### Volume per atom, elastic constant C33 and minimum optical phonon frequency of crystals that contain scandium

Given below: volume per atom, elastic constant C33 and minimum optical phonon frequency of 13 crystals that contain scandium. All values were calculated with MACE-MPA-0, using MACE 0.3.16.

| crystal | structure | volume per atom (Å³) | C33 (GPa) | min. optical phonon at Γ (cm⁻¹) |
|---|---|---|---|---|
| Sc2AsS | R-3m | 19.18 | 142.4 | 153.48 |
| ScNbGe2O8 | I-4 | 10.40 | 245.4 | 139.95 |
| ScAl2GaO6 | P-3m1 | 10.26 | 300.4 | 110.71 |
| LaLuScAlO6 | R3 | 12.94 | 168.6 | 93.89 |
| ScAlIn2O6 | P-6m2 | 12.27 | 257.1 | 80.73 |
| YSc2GaN4 | R-3m | 11.82 | 362.3 | 77.94 |
| LuY2ScO6 | P3m1 | 12.96 | 184.0 | 71.70 |
| Sc2Hf3C4O | R3m | 12.54 | 355.3 | 67.61 |
| ScAlCu2O4 | P-3m1 | 11.75 | 387.2 | 58.93 |
| RbScFeN2 | P-4m2 | 19.69 | 69.4 | 39.23 |
| La2YSc3O9 | P3m1 | 13.39 | 160.2 | 34.40 |
| LaScCu2Te2O2 | P4mm | 19.19 | 79.6 | 30.76 |
| ScCoO3 | R-3c | 10.06 | 161.7 | −224.52 |

ScAlCu2O4 has the highest elastic constant C33 in the table, 387.2 GPa, and RbScFeN2 the lowest, 69.4 GPa. Crystals with a higher elastic constant C33 mostly have a smaller volume per atom. This does not hold for Sc2Hf3C4O and ScCoO3. The elastic constant C33 of Sc2Hf3C4O, 355.3 GPa, exceeds the 161.7 GPa of ScCoO3, but the volume per atom of Sc2Hf3C4O is larger: 12.54 Å³ against 10.06 Å³. Imaginary phonon frequencies appear in the table as negative values. A structure with such a frequency is not stable in the form computed. The calculations say nothing about whether every one of these crystals can be made. Some have only been described on paper.